The bulk modulus, elastic constant C44 and shear modulus of crystals that contain germanium from calculation

The 10 crystals that contain germanium in the table were treated with HSE06 in VASP 6.6.1, and their bulk modulus, elastic constant C44 and shear modulus are given as calculated.

```
crystal,structure,bulk modulus (GPa),C44 (GPa),shear modulus (GPa)
ZrHfSiGeO8,I-4m2,226.61,102,102.5
CaGeO3,cubic perovskite,206.09,150,133.8
TaIrGe,half-Heusler,220.56,114,93.0
Hf2SiGeO8,I-4m2,233.29,105,106.8
CdGeP2,I-42d,74.65,54,40.1
ZrSiGeSnO8,I-4m2,211.25,90,93.0
Zr2SiGeO8,I-4m2,221.14,98,98.6
SiGeSn2O8,I-4m2,219.37,74,87.4
NbCoGe,half-Heusler,205.68,113,115.0
SiGe,P6_3mc,85.34,54,64.4
```

Crystals with a higher elastic constant C44 tend to have a higher shear modulus as well. Compared with ZrHfSiGeO8, TaIrGe has a higher elastic constant C44 (114 GPa against 102 GPa) but a lower shear modulus (93.0 GPa against 102.5 GPa), contrary to the trend.